**Calculated outward shift of the neighbours and maximum shift of a host atom of point defects in crystals that contain iron**

Here 10 point defects in crystals that contain iron are compared by their outward shift of the neighbours and maximum shift of a host atom, each value calculated with MACE-MPA-0 as implemented in MACE 0.3.16.

| crystal | crystal structure | defect | mean outward shift of neighbours (Å) | max. shift of a host atom (Å) |
|---|---|---|---|---|
| Ba2TaFeO6 | P4/mmm | Ba vacancy, cell of 29 atoms | 0.038 | 0.203 |
| FeNiP | P-62m | Fe-on-Ni antisite, cell of 27 atoms | -0.031 | 0.033 |
| ScFeBi2O6 | R3 | Bi vacancy (site 2 of 2), cell of 29 atoms | 0.329 | 0.975 |
| FeCo | P2_1/m | Co-on-Fe antisite, cell of 32 atoms | -0.001 | 0.021 |
| BiFeO3 | R3c | Fe-on-Bi antisite, cell of 30 atoms | -0.217 | 0.367 |
| Ba3FeBi2O9 | P-3m1 | O vacancy (next to 2 Bi), cell of 29 atoms | -0.139 | 0.367 |
| FeAgMo2O8 | P2 | O vacancy (site 1 of 4), cell of 23 atoms | 0.477 | 0.508 |
| FeNi | P4/mmm | Ni vacancy, cell of 31 atoms | -0.023 | 0.035 |
| Al2FeB6 | C2/m | B-on-Al antisite, cell of 27 atoms | -0.067 | 0.555 |
| FeSbO4 | I-4m2 | O vacancy (next to 2 Fe and 1 Sb), cell of 35 atoms | 0.146 | 0.169 |

Comparing maximum shift of a host atom with outward shift of the neighbours row by row, no consistent pattern appears. Reading down the column, the Bi vacancy in ScFeBi2O6 has the largest maximum shift of a host atom, 0.975 Å, and the Co-on-Fe antisite in FeCo the smallest, 0.021 Å.